The lattice parameter b and lattice parameter c of crystals of space group Pbam

I ran rigid-ion Morse calculations in LAMMPS 22 Jul 2025 for 6 crystals of space group Pbam, and the table collects the resulting lattice parameter b and lattice parameter c. I include the mean atomic mass for reference. It depends only on the formula.

```
crystal    b (Å)  c (Å)  mean atomic mass (u)
Mg2SnO4   9.9965   3.09                 33.05
Sr2ZrO4  10.7500   3.32                 47.21
Mg2SiO4   9.2063   2.87                 20.10
Zn2SiO4   9.2552   2.84                 31.83
Ca2SnO4  10.0580   3.22                 37.55
Zn2SnO4   9.7322   3.18                 44.78
```

The largest lattice parameter b in the table belongs to Sr2ZrO4, at 10.7500 Å, and the smallest to Mg2SiO4, at 9.2063 Å. The lattice parameter b and the lattice parameter c largely move in step: the larger the one, the larger the other, as a rule. The tendency does not hold for Mg2SnO4 compared with Zn2SnO4. Although the lattice parameter b of Mg2SnO4 is larger (9.9965 Å against 9.7322 Å), its lattice parameter c, 3.09 Å, is smaller than the 3.18 Å of Zn2SnO4.